Consider the following 9 crystals that contain molybdenum. Their volume per atom and formation energy were calculated using Quantum ESPRESSO at the PW91 level, and the results are given in the table. The mean atomic mass is simply worked out from the formula, and so stands apart from the calculated values.

| crystal | volume per atom (Å³) | formation energy (eV/atom) | mean atomic mass (u) |
|---|---|---|---|
| Mo2Si3Ge (Amm2) | 14.067 | -0.3402 | 58.13 |
| TiNb2MoN4 (P-3m1) | 10.437 | -1.0114 | 48.21 |
| ZrMoC2 (P-6m2) | 11.485 | -0.4568 | 52.80 |
| TaVMo (P3m1) | 15.808 | -0.0594 | 109.28 |
| TaNbMo (P3m1) | 17.252 | -0.0828 | 123.27 |
| HfMoN (P3m1) | 13.849 | -0.8070 | 96.15 |
| TiMoSi2 (Pmmm) | 14.501 | -0.3166 | 50.00 |
| NbMoN2 (P-3m1) | 10.470 | -0.7556 | 54.22 |
| TaWMo (P3m1) | 16.583 | -0.0981 | 153.58 |

- Looking down the formation energy column, the values run from -1.0114 eV/atom for TiNb2MoN4 up to -0.0594 eV/atom for TaVMo.
- As a general tendency, where the formation energy is higher, the volume per atom is larger too.
- Compare ZrMoC2 with HfMoN. The formation energy of ZrMoC2 is higher (-0.4568 eV/atom against -0.8070 eV/atom), while its volume per atom is smaller (11.485 Å³ against 13.849 Å³).